Refractive index and minimum direct gap of crystals that contain silicon

We run r2SCAN calculations in the unnamed code on 10 crystals that contain silicon and collect their refractive index and minimum direct gap in the table below. Unlike the other columns, the mean atomic mass follows from the formula rather than from the calculations.

| crystal | long-wavelength refractive index | mean atomic mass (u) | minimum direct gap (eV) |
|---|---|---|---|
| BeAl2SiN4 (I-42m) | 2.065 | 18.39 | 4.04 |
| Ge2SiN4 (Cc) | 2.227 | 32.77 | 3.28 |
| ZrSiC2 (R3m) | 3.515 | 35.83 | 1.30 |
| Ba2TiSiO6 (Fm-3m) | 2.265 | 44.66 | 2.61 |
| SiF3 (Fm-3m) | 1.518 | 21.27 | 4.97 |
| Si5GeN8 (Pm) | 2.029 | 23.22 | 4.84 |
| SnSiO4 (I-4) | 1.570 | 35.13 | 4.21 |
| Si2GeSnO8 (P1) | 1.609 | 31.29 | 3.92 |
| Si3GeSn2N8 (Pm) | 2.168 | 36.17 | 2.48 |
| Si2GeN4 (P1) | 2.063 | 26.40 | 4.40 |

The table shows a clear tendency. Crystals whose refractive index is higher mostly have a minimum direct gap that is smaller. Si5GeN8 breaks this: its refractive index is 2.029 against 1.570 for SnSiO4, so it has the higher refractive index, yet its minimum direct gap of 4.84 eV is larger than the 4.21 eV of SnSiO4. Now look at Si2GeN4 and Si2GeSnO8, which give another exception. The refractive index of Si2GeN4 is higher (2.063 versus 1.609), but its minimum direct gap comes out larger than that of Si2GeSnO8 (4.40 eV versus 3.92 eV). If we scan the refractive index column, ZrSiC2 comes out on top and SiF3 ends up at the bottom.